## Calculated estimated Vickers hardness and formation energy for crystals of space group Cm

The table lists estimated Vickers hardness and formation energy for 6 crystals of space group Cm. I calculated every value with MACE-MPA-0, running MACE 0.3.16.

| crystal | estimated Vickers hardness (GPa) | formation energy (eV/atom) |
|---|---|---|
| Al4Ga4As5PN2 | 5.1 | -0.43 |
| Al3In2As2P3 | 5.2 | -0.42 |
| AlGa2In3As6 | 3.7 | -0.30 |
| GaInAs2 | 3.7 | -0.28 |
| In5As4P | 3.4 | -0.24 |
| Si6GeSn2C3 | 5.5 | 0.34 |

Looking at formation energy, Si6GeSn2C3 comes out highest at 0.34 eV/atom and Al4Ga4As5PN2 lowest at -0.43 eV/atom. I can't see any clear relation between the estimated Vickers hardness and the formation energy in this table. The 3 crystals that contain aluminium have a mean formation energy of -0.38 eV/atom, and the others one of -0.06 eV/atom.